**Table of crystals of space group P-3m1 with their mean nearest-neighbour distance, density and formation energy**

For 11 crystals of space group P-3m1, the table gives mean nearest-neighbour distance, density and formation energy. Everything in it was computed with r2SCAN in VASP 6.6.1. The mean atomic mass isn't a calculated result. It follows directly from the formula.

| crystal | mean atomic mass (u) | mean nearest-neighbour distance (Å) | density (g/cm³) | formation energy (eV/atom) |
|---|---|---|---|---|
| Sr3Ta2NbO9 | 57.44 | 2.173 | 7.2 | −3.1577 |
| Ti3Al2Mo3C4 | 44.45 | 2.223 | 5.9 | −0.6113 |
| Al2Ni | 37.55 | 2.454 | 4.6 | −0.3141 |
| Pr2SO2 | 69.18 | 2.489 | 6.2 | −3.5029 |
| Al3Ru2 | 56.62 | 2.495 | 6.1 | −0.4975 |
| Mg3P2 | 26.97 | 2.578 | 2.3 | −0.7831 |
| Cr3NiSb4 | 87.72 | 2.710 | 7.2 | −0.1477 |
| ZnSn2S3 | 66.50 | 2.746 | 5.1 | −0.4313 |
| BaSrCd4As4 | 97.43 | 2.846 | 6.0 | −0.7940 |
| ScAuTe2 | 124.28 | 2.961 | 7.9 | −0.7789 |
| LuY | 131.94 | 3.439 | 7.0 | 0.0097 |

- The highest density here belongs to ScAuTe2, at 7.9 g/cm³. The lowest density belongs to Mg3P2, at 2.3 g/cm³.
- There is a general tendency for the density to be higher where the mean atomic mass is higher, with some exceptions.
- BaSrCd4As4 and Sr3Ta2NbO9 go against it. The mean atomic mass of BaSrCd4As4 is higher than that of Sr3Ta2NbO9 (97.43 u and 57.44 u), but the density of BaSrCd4As4 is lower: 6.0 g/cm³ compared with 7.2 g/cm³.
- Why is BaSrCd4As4 less dense when its atoms are heavier? They take up more room, 26.8 Å³ per atom versus 13.2 Å³ for Sr3Ta2NbO9, and with density being mean atomic mass divided by volume per atom, that's the whole story.